For 7 crystals that contain oxygen, the table gives the minimum direct gaps. The calculations used GLLB-SC as implemented in GPAW. We took the structures from earlier relaxations with PBEsol. The mean atomic mass is not a calculated result. It follows from the formula.

```
crystal	structure	mean atomic mass (u)	minimum direct gap (eV)
Bi2O3	Fdd2	93.2	3.44
SrTiO3	I4/mcm	36.7	4.03
BaCaTi2O6	P4/mmm	36.9	4.13
SrCa2Ti3O9	Amm2	30.4	4.42
Na2O	antifluorite	20.7	5.75
ScAlO3	Pnma	24.0	8.02
SiO2	P3_121	20.0	9.88
```

SiO2 has the largest minimum direct gap, at 9.88 eV, and Bi2O3 the smallest, at 3.44 eV. There is a tendency for the minimum direct gap to decrease as the mean atomic mass increases. The tendency does not hold for BaCaTi2O6 and SrTiO3. Although the mean atomic mass of BaCaTi2O6 is higher (36.9 u against 36.7 u), its minimum direct gap is larger (4.13 eV against 4.03 eV). The mean minimum direct gap is 4.19 eV over the 3 crystals that contain titanium and 6.77 eV over the remaining ones.